### Computed mean nearest-neighbour distance and density of states near the Fermi level of crystals that contain niobium

Calculations with r2SCAN+D3(BJ) in VASP provided the mean nearest-neighbour distance and density of states near the Fermi level of the 11 crystals that contain niobium collected in the following table.

```
crystal             mean nearest-neighbour distance (Å)  DOS within 0.2 eV of the Fermi level (states/eV per atom)
NbBSe (R-3m)                                     2.2942                                                        0.2
NbH5 (I4/m)                                      1.5245                                                        0.3
Nb2CS2 (R-3m)                                    2.3346                                                        0.3
NbSnS4 (P-3m1)                                   2.5173                                                        0.4
NbSnSe4 (C2/m)                                   2.6234                                                        0.4
NbMoS4 (Cm)                                      2.4180                                                        0.5
NbSnS4 (P-6m2)                                   2.5343                                                        0.6
TaNbSeS3 (P3m1)                                  2.4883                                                        0.8
NbS2 (P6_3/mmc)                                  2.4687                                                        0.9
NbTlTe2Se2 (P-6m2)                               2.8164                                                        1.1
NbInTe2Se2 (P-6m2)                               2.7771                                                        1.1
```

As a rule, though with some deviations, the crystals whose mean nearest-neighbour distance is larger are also those whose density of states near the Fermi level is higher. One deviation concerns NbSnSe4 and NbS2. The mean nearest-neighbour distance is larger for NbSnSe4, at 2.6234 Å against 2.4687 Å, but the density of states near the Fermi level of NbSnSe4, 0.4 states/eV per atom, is lower than that of NbS2, 0.9 states/eV per atom.